Mean nearest-neighbour distance and minimum direct gap in a set of crystals that contain tungsten

Listed here are 9 crystals that contain tungsten together with their mean nearest-neighbour distance and minimum direct gap, each value having been calculated at the rev-vdW-DF2 level in VASP.

| crystal | mean nearest-neighbour distance (Å) | minimum direct gap (eV) |
|---|---|---|
| W4Te5Se3 (P3m1) | 2.6469 | 0.9 |
| WTeSe (Pnnm) | 2.6083 | 0.9 |
| W3MoTe4Se4 (Pm) | 2.6067 | 0.9 |
| W2Te3S (Cm) | 2.5734 | 1.0 |
| WMoTe2S2 (P3m1) | 2.5319 | 1.3 |
| WSeS (P6_3mc) | 2.4620 | 1.7 |
| W2SeS3 (P2/m) | 2.4352 | 1.4 |
| W4SeS7 (P3m1) | 2.4278 | 1.3 |
| WMoO4 (P-3m1) | 2.0436 | 1.2 |

A larger mean nearest-neighbour distance is usually accompanied by a smaller minimum direct gap in this table. Not every pair follows the trend. WSeS, whose mean nearest-neighbour distance is larger than that of WMoO4 (2.4620 Å versus 2.0436 Å), has a minimum direct gap of 1.7 eV, which is larger than the 1.2 eV found for WMoO4. A mean minimum direct gap of 1.0 eV is found for the 5 entries that contain tellurium, against 1.4 eV for the rest of the table.